### Calculated shear modulus and Poisson's ratio of crystals that contain oxygen

SevenNet-l3i5 calculations in SevenNet give the shear modulus and Poisson's ratio shown below for 9 crystals that contain oxygen. Mean atomic masses come directly from the formulas, not from the calculations.

| crystal | structure | shear modulus (GPa) | Poisson's ratio | mean atomic mass (u) |
|---|---|---|---|---|
| KNaNb2O6 | R3m | 22.0 | 0.4120 | 34.4 |
| SnPbBi2O6 | R-3 | 29.0 | 0.2982 | 84.0 |
| Sc4SeS2O3 | C2 | 32.8 | 0.3497 | 37.1 |
| ScAuO2 | R-3m | 35.1 | 0.3779 | 68.5 |
| Y2CdSiO6 | R-3 | 48.0 | 0.3343 | 41.4 |
| GdAlGa2O6 | Cm | 51.7 | 0.3189 | 42.0 |
| MgSc2O4 | R3m | 57.5 | 0.3222 | 25.5 |
| Mg4ZnO5 | I4/m | 90.8 | 0.2478 | 24.3 |
| W2MoO9 | Cmmm | 98.0 | 0.2414 | 50.6 |

Broadly, a crystal with a higher Poisson's ratio has a lower shear modulus. Compared with SnPbBi2O6, Y2CdSiO6 has a higher Poisson's ratio (0.3343, 0.2982) and still a higher shear modulus (48.0 GPa, 29.0 GPa). With 98.0 GPa, W2MoO9 tops the table in shear modulus. At the bottom is KNaNb2O6, with 22.0 GPa.